Values: distance to the site's neighbours and change in volume per atom of 12 indium-doped crystals that contain germanium, obtained from SevenNet-l3i5 calculations run in SevenNet.

| crystal | crystal structure | defect | mean distance to neighbours (Å) | change in volume (%) |
|---|---|---|---|---|
| Ge2SiN4 | P2_1/m | In-doped, cell of 28 atoms | 2.0683 | 4.143 |
| MgGeN2 | P3m1 | In-doped, +2% biaxial strain in the (0001) plane, cell of 36 atoms | 2.0696 | 0.657 |
| Si3Ge3N8 | Imm2 | In-doped, cell of 28 atoms | 2.0744 | 4.894 |
| GeC | R3m | In-doped, cell of 30 atoms | 2.1973 | 1.885 |
| Mg2GeSnO6 | R3 | In-doped, cell of 40 atoms | 2.2010 | 0.677 |
| Cu2HgGeS4 | Pmn2_1 | In-doped, cell of 32 atoms | 2.5506 | -0.143 |
| Si3Ge2 | C2/m | In-doped, cell of 30 atoms | 2.5890 | 1.800 |
| SiGe | Cm | In-doped, cell of 30 atoms | 2.6004 | 2.406 |
| CdGeP2 | I-42d | In-doped, cell of 32 atoms | 2.6095 | 0.269 |
| Si3Ge7 | R3m | In-doped, cell of 30 atoms | 2.6259 | 2.111 |
| Ge | P6_3/mmc | In-doped, cell of 36 atoms | 2.6522 | 1.320 |
| WSiGe | C2/m | In-doped, cell of 36 atoms | 2.7737 | 1.493 |

In-doped Si3Ge3N8 has the largest change in volume per atom in the table, 4.894 %, and In-doped Cu2HgGeS4 the smallest, -0.143 %. No clear link between change in volume per atom and distance to the site's neighbours appears in these values. Mean change in volume per atom: 2.808 % for the 6 crystals that contain silicon, 0.778 % for the rest.